## Cobalt-doped crystals compared by maximum atomic spin moment, change in volume per atom and substitution energy

The table lists the maximum atomic spin moment, change in volume per atom and substitution energy of 9 cobalt-doped crystals, calculated with PBEsol in Quantum ESPRESSO.

```
crystal    crystal structure                      defect  max. spin moment of an atom (μB)  change in volume (%)  substitution energy (eV)
Li2TaNbO6                 R3  Co-doped, cell of 40 atoms                               1.9                −0.230                       3.9
LiNbO3                   R3c  Co-doped, cell of 40 atoms                               2.0                −0.365                       3.8
CrF3                    R-3c  Co-doped, cell of 32 atoms                               2.4                −2.087                       3.5
LiMnPO4                  I-4  Co-doped, cell of 35 atoms                               3.9                −0.977                       1.7
HfZnCu2S4                I-4  Co-doped, cell of 32 atoms                               1.6                −0.560                       1.1
LiPd2Ge              Heusler  Co-doped, cell of 32 atoms                               1.1                −1.135                       1.0
Cu2O                   Pn-3m  Co-doped, cell of 24 atoms                               1.7                −0.421                       1.0
CuPd               CsCl type  Co-doped, cell of 32 atoms                               2.3                −0.127                       0.5
Ru4Si3Ge                  R3  Co-doped, cell of 32 atoms                               0.6                −0.839                       0.4
```

Co-doped CuPd has the largest change in volume per atom in the table, −0.127 %. Co-doped CrF3 has the smallest change in volume per atom, −2.087 %. In this table, change in volume per atom and substitution energy show no clear relation. For the 3 crystals that contain copper, the mean change in volume per atom is −0.369 %. For the rest it is −0.939 %.